Using PBE in GPAW with local orbitals, we calculated the density of states near the Fermi level and net spin moment per atom of 9 crystals of two elements, and the results are listed below.

```
crystal    structure  DOS within 0.2 eV of the Fermi level (states/eV per atom)  net moment per atom (μB)
GaFe3     Cu3Au type                                                        0.5                     1.737
CoGe       CsCl type                                                        0.6                     0.418
MnSi           P2_13                                                        0.6                     0.490
Mn3Sn       P6_3/mmc                                                        0.9                     1.303
Fe2As         P4/nmm                                                        0.9                     1.093
Co3Cu     Cu3Au type                                                        1.1                     1.279
Co3Ir          P-6m2                                                        1.2                     1.342
FeCl2         rutile                                                        1.2                     1.333
Co2Mo    cubic Laves                                                        1.6                     0.535
```

Of all entries, Co2Mo has the highest density of states near the Fermi level at 1.6 states/eV per atom, and GaFe3 has the lowest density of states near the Fermi level at 0.5 states/eV per atom. For these crystals, density of states near the Fermi level and net spin moment per atom do not follow each other in any clear way. A mean density of states near the Fermi level of 1.1 states/eV per atom applies to the 4 crystals that contain cobalt, against 0.8 states/eV per atom for all other entries.